**Point defects in crystals that contain sulfur, maximum gap near the Fermi level and distance to the site's neighbours**

Below are the maximum gap near the Fermi level and distance to the site's neighbours of 10 point defects in crystals that contain sulfur. All values were calculated with LDA, using CP2K.

| crystal | crystal structure | defect | max. gap near the Fermi level (eV) | mean distance to neighbours (Å) |
|---|---|---|---|---|
| Mo2Se3S | P3m1 | P-doped, cell of 24 atoms | 0.20 | 2.4015 |
| YCuSO | Pmm2 | F-doped, +1.6% biaxial strain in the (001) plane, cell of 32 atoms | 0.29 | 2.6045 |
| Sb2TeSeS | R3m | P-doped, −1.5% biaxial strain in the (0001) plane, cell of 35 atoms | 0.30 | 2.7996 |
| CdAg2SnSeS3 | Cm | Zn-doped, cell of 32 atoms | 0.34 | 2.3589 |
| MgPbSeS | P-6m2 | 12.5% Al, +1.6% biaxial strain in the (0001) plane | 0.35 | 2.6753 |
| MoS2 | P6_3/mmc | P-doped, cell of 24 atoms | 0.37 | 2.3978 |
| Zn3HgS4 | Pm | 16.7% Al, +2% biaxial strain in the (010) plane | 0.59 | 2.3125 |
| Al8Se7S | Pm | Sb-doped, cell of 32 atoms | 0.75 | 2.6020 |
| ZnCdSeS | R3m | Cl-doped, cell of 28 atoms | 0.96 | 2.6221 |
| NaYS2 | R-3m | 14.3% Cd | 2.00 | 2.7779 |

Between the distance to the site's neighbours and the maximum gap near the Fermi level there is no clear relation in this data. In the table, P-doped Sb2TeSeS has the largest distance to the site's neighbours, at 2.7996 Å, and Zn3HgS4 with 16.7% Al has the smallest distance to the site's neighbours, at 2.3125 Å.